Below are calculated values of the distance to the site's neighbours, maximum gap near the Fermi level and change in volume per atom for 11 point defects in crystals that contain gallium. The method throughout was LDA, run in CP2K.

```
crystal	crystal structure	defect	mean distance to neighbours (Å)	max. gap near the Fermi level (eV)	change in volume (%)
GaIn2P3	P3m1	Ge-doped, cell of 24 atoms	2.37	0.5	-1.11
Ga4InP5	R3m	25% Zn	2.34	0.8	-0.88
Ga2TeS	P-6m2	6.25% Zn, +1.5% biaxial strain in the (0001) plane	2.53	0.3	-0.69
Ga2TeSe	R3m	25% Bi, −1.2% biaxial strain in the (0001) plane	2.67	0.2	-0.53
GaN	Cmc2_1	Al-doped, +1.2% biaxial strain in the (11-20) plane, cell of 32 atoms	1.89	1.9	-0.30
Ga2AsP	R3m	7.14% Si	2.32	0.8	0.20
Sc2AlGaN4	I-4	Ge-doped, cell of 32 atoms	1.86	2.7	0.21
Ga3AlAs4	Pmm2	Si-doped, cell of 32 atoms	2.39	0.7	0.25
Al3GaP4	P-43m	Hg-doped, cell of 32 atoms	2.49	1.5	1.11
GaIn3Se2S2	P3m1	Te-doped, cell of 32 atoms	2.75	0.4	1.71
Zn2GaCuS4	I-42m	6.25% Br	2.57	1.0	2.60
```

The maximum gap near the Fermi level is largest for Ge-doped Sc2AlGaN4 (2.7 eV) and smallest for Ga2TeSe with 25% Bi (0.2 eV). There is a general tendency in the table for a larger maximum gap near the Fermi level to go with a smaller distance to the site's neighbours, although it does not hold for every pair.

It does not hold for Zn2GaCuS4 with 6.25% Br against Ge-doped GaIn2P3: maximum gap near the Fermi level 1.0 eV against 0.5 eV, but distance to the site's neighbours 2.57 Å against 2.37 Å, so the distance to the site's neighbours of Zn2GaCuS4 with 6.25% Br is larger. A further case: Hg-doped Al3GaP4 has a larger maximum gap near the Fermi level than Ga4InP5 with 25% Zn (1.5 eV as opposed to 0.8 eV), and yet the distance to the site's neighbours of Hg-doped Al3GaP4, 2.49 Å, is larger than that of Ga4InP5 with 25% Zn, 2.34 Å.